Calculations with PET-OMat-S in UPET provided the density, minimum optical phonon frequency and maximum zone-centre phonon frequency without LO shift of 8 crystals that contain lanthanum, which are listed in the table below.

| crystal | structure | density (g/cm³) | min. optical phonon at Γ (cm⁻¹) | max. phonon at Γ, no LO shift (cm⁻¹) |
|---|---|---|---|---|
| CaLaAl8 | Cmmm | 3.08 | 79.3 | 380 |
| LaYS3 | P3m1 | 4.27 | 76.3 | 279 |
| LaAl7N8 | P4/mmm | 4.49 | -528.8 | 883 |
| La2Nb2O9 | C2/m | 5.09 | -561.0 | 822 |
| La2Ti2O7 | Fd-3m | 5.59 | -137.1 | 691 |
| LaAlPb | I4_1md | 7.26 | -68.9 | 288 |
| LaHg2 | P6/mmm | 11.04 | 33.8 | 109 |
| La2Pt3Ru3B4 | P6/mmm | 11.79 | 57.1 | 618 |

With 79.3 cm⁻¹, the minimum optical phonon frequency of CaLaAl8 is the highest in the table. That of La2Nb2O9, -561.0 cm⁻¹, is the lowest. For most pairs of crystals, the one with the higher minimum optical phonon frequency has the lower maximum zone-centre phonon frequency without LO shift. The comparison of CaLaAl8 with LaHg2 departs from the trend: the minimum optical phonon frequency is 79.3 cm⁻¹ for CaLaAl8 and 33.8 cm⁻¹ for LaHg2, but the maximum zone-centre phonon frequency without LO shift is 380 cm⁻¹ and 109 cm⁻¹, so CaLaAl8 has the higher value. Likewise, La2Pt3Ru3B4 has a higher minimum optical phonon frequency than LaAlPb (57.1 cm⁻¹ versus -68.9 cm⁻¹), while its maximum zone-centre phonon frequency without LO shift is higher, at 618 cm⁻¹ against 288 cm⁻¹. Imaginary phonon frequencies are listed in the table as negative values. Any such entry indicates that the structure, as given, is not stable.